Table of minimum direct gaps: crystals of the CsCl type

This table holds the minimum direct gaps of 7 crystals of the CsCl type, calculated with G0W0@PBE in VASP 6.6.1. The geometries come from an earlier relaxation with PBE. Mean atomic mass is taken from the formula and is not an output of the runs.

```
crystal  mean atomic mass (u)  minimum direct gap (eV)
RbF                      52.2                      9.2
KBr                      59.5                      6.6
RbBr                     82.7                      6.5
CsCl                     84.2                      7.5
CsBr                    106.4                      6.6
CsI                     129.9                      5.8
TlBr                    142.1                      3.1
```

As a rule in this table, a higher mean atomic mass goes together with a smaller minimum direct gap. An exception is CsCl: its mean atomic mass is higher than that of KBr (84.2 u against 59.5 u), yet its minimum direct gap is larger (7.5 eV against 6.6 eV). Of all entries, RbF comes out with the largest minimum direct gap (9.2 eV). The smallest minimum direct gap is that of TlBr, at 3.1 eV.